Maximum gap near the Fermi level, maximum atomic spin moment and defect formation energy for point defects in crystals that contain caesium: calculated values

Below, the maximum gap near the Fermi level, maximum atomic spin moment and defect formation energy are listed for 12 point defects in crystals that contain caesium. These values were obtained from calculations with PBEsol in VASP.

```
crystal     crystal structure                                                                 defect  max. gap near the Fermi level (eV)  max. spin moment of an atom (μB)  defect formation energy (eV)
CsF                 rock salt                                            F vacancy, cell of 31 atoms                               4.552                               0.0                           6.0
Cs5Br2Cl3                Cmmm                                           Br vacancy, cell of 29 atoms                               3.592                               0.0                           4.2
Cs2IBr                 I4/mmm  Br vacancy, −0.8% biaxial strain in the (001) plane, cell of 31 atoms                               3.463                               0.0                           4.1
CsLaS2                   R-3m   Cs vacancy, +2% biaxial strain in the (0001) plane, cell of 27 atoms                               2.560                               0.1                           3.5
Cs2HF                    R-3m                                            H vacancy, cell of 27 atoms                               2.452                               0.0                           0.9
CsCl                rock salt                                       H interstitial, cell of 33 atoms                               2.439                               0.3                           2.2
CsRbH2                 P4/mmm                                      Cs interstitial, cell of 33 atoms                               2.369                               0.1                           4.5
Cs4ZrHfI12               R-3m                             I vacancy (next to 1 Hf), cell of 35 atoms                               1.688                               0.2                           2.5
Cs2Se                    Pnma                                       H interstitial, cell of 25 atoms                               1.134                               0.2                           1.4
Cs2SiAs2                 Ibam                                    As-on-Si antisite, cell of 30 atoms                               0.489                               0.1                           1.2
CsNiCl3              P6_3/mmc                                      Cs interstitial, cell of 31 atoms                               0.310                               1.4                           0.3
Cs2NiO2                I4/mmm                                      Ni interstitial, cell of 26 atoms                               0.281                               1.3                           2.1
```

Where the defect formation energy is higher, the maximum gap near the Fermi level is mostly larger too. Against this tendency, the Cs interstitial in CsRbH2 has a higher defect formation energy than the Cs vacancy in CsLaS2 (4.5 eV against 3.5 eV) and still a smaller maximum gap near the Fermi level (2.369 eV against 2.560 eV). The tendency is also broken by the I vacancy in Cs4ZrHfI12 and the H vacancy in Cs2HF. Although a higher defect formation energy is found for the I vacancy in Cs4ZrHfI12 (2.5 eV, compared with 0.9 eV for the H vacancy in Cs2HF), its maximum gap near the Fermi level, 1.688 eV, is smaller than the 2.452 eV of the H vacancy in Cs2HF. Of all crystals listed, the F vacancy in CsF has the highest defect formation energy, at 6.0 eV, and the Cs interstitial in CsNiCl3 the lowest, at 0.3 eV. Neutral defects were assumed throughout, with energies referred to exchange of atoms with the pure elements.